Here you will find calculated values of the formation energies for 10 crystals of space group Pm. The calculations were done with PBE in GPAW 26.7.0. The mean atomic mass needs no calculation. It is given by the formula of each crystal.

```
crystal	mean atomic mass (u)	formation energy (eV/atom)
LiZnBe2Al2	24.1	0.220
Fe6Co2Ni3Pt	68.7	-0.053
HfSi5C6	32.6	-0.110
Co2PdIrGe4	88.4	-0.272
Ni3IrSi2Ge2	71.2	-0.433
CoPtSiGe	88.7	-0.441
HfTa2NbV2C4	78.3	-0.573
Pt7IrSi8	111.4	-0.661
Ta4CoNi3Si4	89.3	-0.688
Ta4Nb4As3P5	92.2	-0.857
```

The highest formation energy in the table belongs to LiZnBe2Al2, at 0.220 eV/atom. The lowest belongs to Ta4Nb4As3P5, at -0.857 eV/atom. In most cases, a crystal whose formation energy is higher has a mean atomic mass that is lower, although there are exceptions. Not every pair follows the trend. Fe6Co2Ni3Pt, whose formation energy is higher than that of HfSi5C6 (-0.053 eV/atom versus -0.110 eV/atom), has a mean atomic mass of 68.7 u, which is higher than the 32.6 u found for HfSi5C6. The mean formation energy is -0.706 eV/atom for the 3 crystals that contain tantalum and -0.250 eV/atom for all the others.